Minimum direct gaps of crystals that contain aluminium

13 crystals that contain aluminium were calculated with PW91 in SIESTA. The table gives their minimum direct gaps. Before the calculations, each structure was relaxed using PBE. Mean atomic mass needs no calculation. The formula fixes it. Calculations of this kind do not show whether all of these crystals can be made. Some of them exist only on paper.

```
crystal            mean atomic mass (u)  minimum direct gap (eV)
Al2O3 (Ia-3)                         20                      5.3
AlBN2 (P3m1)                         16                      5.1
LuAlO3 (I4/mcm)                      50                      4.0
LaLuAl2O6 (I-42m)                    46                      3.8
LaLuAl2O6 (P-3m1)                    46                      3.6
SrZrAl2O6 (R32)                      33                      3.5
Al2B3N5 (Cm)                         16                      3.0
LaAl2BiO6 (P-3m1)                    50                      2.5
AlInO3 (Cm)                          38                      1.5
Sc3AlN4 (R-3m)                       27                      1.5
AlB2P3 (P3m1)                        24                      1.5
Li3Al2GaO6 (P31m)                    20                      1.3
ScAlN2 (Pmmn)                        25                      0.9
```

Of all entries, Al2O3 reaches the largest minimum direct gap (5.3 eV), while ScAlN2 has the smallest (0.9 eV). Knowing the mean atomic mass of an entry says little about its minimum direct gap in this table.